# Calculated transverse speed of sound, Poisson's ratio and shear modulus for crystals of three elements

The values in the table were obtained from MACE-MPA-0 calculations in MACE and cover the transverse speed of sound, Poisson's ratio and shear modulus of 7 crystals of three elements. Unlike the other columns, the mean atomic mass did not come from the calculations. It followed directly from the formula.

| crystal | structure | transverse speed of sound (km/s) | mean atomic mass (u) | Poisson's ratio | shear modulus (GPa) |
|---|---|---|---|---|---|
| MnFeCo | Fmm2 | 2.82 | 56.6 | 0.21 | 66.97 |
| Pb3SeS2 | P-3m1 | 1.78 | 127.4 | 0.29 | 23.70 |
| Hf3NbO8 | Pm-3m | 3.29 | 63.0 | 0.33 | 104.38 |
| Co3NiGe2 | Pm | 2.85 | 63.5 | 0.33 | 73.45 |
| AlCoAg | P3m1 | 2.24 | 64.6 | 0.35 | 37.44 |
| NbAl2Ni | Heusler | 2.50 | 51.4 | 0.38 | 37.90 |
| Na3LiCl4 | P-43m | 1.59 | 27.2 | 0.40 | 4.04 |

The highest shear modulus in the table was found for Hf3NbO8 (104.38 GPa), the lowest shear modulus for Na3LiCl4 (4.04 GPa). The transverse speed of sound and the shear modulus put the crystals in exactly the same order.